Below are 9 films with (11-20) faces with their ionisation energy and minimum direct gap. Each value was computed in the unnamed code at the PBEsol level.

| crystal | crystal structure | film | ionisation energy (eV) | minimum direct gap (eV) |
|---|---|---|---|---|
| GaInF6(11-20) | R-3 | 10.3 Å | 9.8 | 3.276 |
| Be2CdHgS4(11-20) | P3m1 | 5.6 Å | 6.0 | 2.078 |
| La2MgHfO6(11-20) | – | 11 Å, O at the surface | 5.9 | 3.880 |
| Zn2BeTeSe2(11-20) | P3m1 | 4.0 Å | 5.8 | 2.685 |
| Ga2AsP(11-20) | P3m1 | 3.9 Å | 5.7 | 1.825 |
| Si9C(11-20) | R3m | 3.7 Å | 5.2 | 0.705 |
| Si3Ge(11-20) | R3m | 5.8 Å, H-capped | 4.8 | 1.383 |
| SrCdSnH2(11-20) | P3m1 | 9.5 Å | 4.3 | 0.645 |
| YScInN3(11-20) | P3m1 | 8.3 Å | 3.6 | 0.808 |

The minimum direct gap spans from 0.645 eV for SrCdSnH2(11-20) to 3.880 eV for La2MgHfO6(11-20). In most cases, where the minimum direct gap is larger, the ionisation energy is higher. La2MgHfO6(11-20) goes against this. Its minimum direct gap is larger than that of GaInF6(11-20) (3.880 eV against 3.276 eV). Yet its ionisation energy is lower (5.9 eV against 9.8 eV).